PBEsol calculations in VASP supply the density of states near the Fermi level, defect formation energy and maximum shift of a host atom for the 16 point defects in crystals that contain carbon of this table.

```
crystal   crystal structure                                                                  defect  DOS within 0.4 eV of the Fermi level (states/eV per atom)  defect formation energy (eV)  max. shift of a host atom (Å)
TiCrC2                 R-3m                                        C interstitial, cell of 29 atoms                                                       0.56                           3.3                          0.508
WMoSiC                 P3m1                                             W vacancy, cell of 35 atoms                                                       0.54                           3.2                          0.168
TaNbCN                 P3m1                                            Ta vacancy, cell of 35 atoms                                                       0.53                           2.6                          0.249
Nb3MoCN2               I4mm                              Nb vacancy (5-fold site), cell of 34 atoms                                                       0.51                           2.9                          0.104
Zr2AlC             P6_3/mmc                                     Zr-on-Al antisite, cell of 32 atoms                                                       0.48                           0.9                          0.086
TaSiC2               P6_3mc                     C vacancy (next to 3 Si and 1 Ta), cell of 31 atoms                                                       0.41                           1.8                          0.323
Ta2AlC             P6_3/mmc                                            Al vacancy, cell of 31 atoms                                                       0.39                           3.3                          0.068
TiTaAlC               P-3m1                       Al-on-C antisite (next to 6 Ti), cell of 32 atoms                                                       0.39                           6.0                          0.250
TiNbAlC               P-6m2  Ti vacancy, +0.5% biaxial strain in the (0001) plane, cell of 31 atoms                                                       0.38                           5.2                          0.077
NbC                  I4/mmm    C vacancy, +1.6% biaxial strain in the (001) plane, cell of 31 atoms                                                       0.38                           0.2                          0.141
HfTi2CN2               Imm2                                     Ti-on-Hf antisite, cell of 30 atoms                                                       0.34                           0.1                          0.041
TiTa2C3              I4/mmm                     C vacancy (next to 5 Ta and 1 Ti), cell of 29 atoms                                                       0.31                           0.5                          0.087
Zr3CN2                P-3m1                                        B interstitial, cell of 25 atoms                                                       0.27                           3.3                          0.459
TiTaNbC3               P3m1                                            Nb vacancy, cell of 23 atoms                                                       0.27                           5.9                          0.064
Si7Ge6C                 R3m                              Si vacancy (site 3 of 7), cell of 41 atoms                                                       0.22                           0.7                          0.753
Si7C                     Cm                              Si vacancy (site 3 of 7), cell of 31 atoms                                                       0.20                           2.6                          0.719
```

The density of states near the Fermi level and the defect formation energy vary here without a clear connection. The density of states near the Fermi level ranges from 0.20 states/eV per atom for the Si vacancy in Si7C to 0.56 states/eV per atom for the C interstitial in TiCrC2. The defects carry no charge, and the energies assume exchange of atoms with the pure elements.